The values in the table below are the maximum gap near the Fermi level and maximum atomic spin moment of 7 point defects in crystals that contain aluminium, calculated with LDA using CP2K 2026.2. I should add that the structures used here had already been relaxed with PBE.

| crystal | crystal structure | defect | max. gap near the Fermi level (eV) | max. spin moment of an atom (μB) |
|---|---|---|---|---|
| YAlIn2N4 | P3m1 | In vacancy (site 2 of 2), +1.5% biaxial strain in the (0001) plane, cell of 31 atoms | 0.239 | 0.738 |
| AlP | zinc blende | Al-on-P antisite, cell of 32 atoms | 0.415 | 0.696 |
| GaAlP2 | P3m1 | Ga vacancy, cell of 35 atoms | 1.072 | 0.365 |
| Al5GaN6 | P31m | Ga-on-N antisite (site 1 of 3), cell of 36 atoms | 1.829 | 0.919 |
| YSc2Al2InN6 | P1 | 5.56% C | 1.853 | 0.564 |
| AlN | I4/mmm | N interstitial, −2% biaxial strain in the (001) plane, cell of 33 atoms | 3.258 | 0.321 |
| AlF3 | Cmcm | Sn-doped, cell of 24 atoms | 3.489 | 0.821 |

In this set of crystals, knowing the maximum gap near the Fermi level tells you little about the maximum atomic spin moment.